## Calculated work function, surface energy and mean nearest-neighbour distance of films with (010) faces that contain silicon

Each row of the table below is one of 12 films with (010) faces that contain silicon. The columns give the work function, surface energy and mean nearest-neighbour distance, which we calculated with PBEsol in Quantum ESPRESSO.

| crystal | crystal structure | film | work function (eV) | surface energy (J/m²) | mean nearest-neighbour distance (Å) |
|---|---|---|---|---|---|
| La2HgSi2Pb(010) | Imm2 | 4.6 Å | 2.910 | 0.7 | 2.758 |
| Pd2SiGe(010) | Pmc2_1 | 12.3 Å | 4.362 | 1.8 | 2.437 |
| Ti2SiGe(010) | P-6m2 | 3.5 Å | 4.478 | 1.6 | 2.477 |
| WMoSi3Ge(010) | Amm2 | 6.8 Å | 4.367 | 2.3 | 2.541 |
| Pt2SiGe(010) | P2_1/m | 7.3 Å | 4.811 | 1.5 | 2.394 |
| ZrTiSiGe(010) | P2_1/m | 5.6 Å | 3.897 | 1.8 | 2.535 |
| Ni2SiGe(010) | P2_1/m | 3.4 Å | 4.597 | 1.7 | 2.237 |
| Si2As2O(010) | Cmc2_1 | 9.5 Å | 4.811 | 0.6 | 1.936 |
| HfTiSi2(010) | Pmc2_1 | 15.3 Å | 3.996 | 2.6 | 2.501 |
| ScVSi2Ge2(010) | Amm2 | 5.4 Å | 4.343 | 1.7 | 2.534 |
| PdPtSiGe(010) | P2_1/m | 5.4 Å | 4.689 | 1.5 | 2.393 |
| HfPtSi(010) | Pnma | 7.7 Å | 4.635 | 2.5 | 2.514 |

When we sorted the crystals by work function, the mean nearest-neighbour distance mostly went the other way: where the work function was larger, the mean nearest-neighbour distance was usually smaller. The trend breaks for WMoSi3Ge(010) and HfTiSi2(010). Although the work function of WMoSi3Ge(010) is larger (4.367 eV, compared with 3.996 eV for HfTiSi2(010)), the mean nearest-neighbour distance of WMoSi3Ge(010) is larger (2.541 Å, compared with 2.501 Å).

We found a further exception when we compared HfPtSi(010) with Pd2SiGe(010). The work function of HfPtSi(010) was larger, at 4.635 eV against 4.362 eV, while its mean nearest-neighbour distance was larger, at 2.514 Å against 2.437 Å. The mean nearest-neighbour distance was largest for La2HgSi2Pb(010) at 2.758 Å and smallest for Si2As2O(010) at 1.936 Å.